Density of states near the Fermi level and basal-plane product of resistivity and mean free path for crystals that contain ruthenium

The data cover 8 crystals that contain ruthenium. Their density of states near the Fermi level and basal-plane product of resistivity and mean free path were computed in the unnamed plane-wave code at the PBEsol level.

| crystal | structure | DOS within 0.2 eV of the Fermi level (states/eV per atom) | basal-plane product of resistivity and mean free path (×10⁻¹⁶ Ω m²) |
|---|---|---|---|
| RuMo | R-3m | 0.995 | 4.18 |
| AgRhRu2 | P3m1 | 1.042 | 4.78 |
| Ru4SiGe | P4/mmm | 1.282 | 5.00 |
| Nb3AlRu2 | P4/mmm | 0.778 | 8.22 |
| RuMoN | I-4m2 | 0.778 | 8.96 |
| Ti2Ru3W | P4/mmm | 0.638 | 9.30 |
| AlRu | P3m1 | 0.598 | 10.66 |
| BaRu2P2 | I4/mmm | 0.323 | 20.92 |

The basal-plane product of resistivity and mean free path ranges from 4.18 ×10⁻¹⁶ Ω m² for RuMo to 20.92 ×10⁻¹⁶ Ω m² for BaRu2P2. As a rule, a higher density of states near the Fermi level comes with a smaller basal-plane product of resistivity and mean free path. The trend is clear but not strict. Ru4SiGe and RuMo go against this tendency. Ru4SiGe has the higher density of states near the Fermi level of the two (1.282 states/eV per atom against 0.995 states/eV per atom). Yet its basal-plane product of resistivity and mean free path is larger (5.00 ×10⁻¹⁶ Ω m² against 4.18 ×10⁻¹⁶ Ω m²).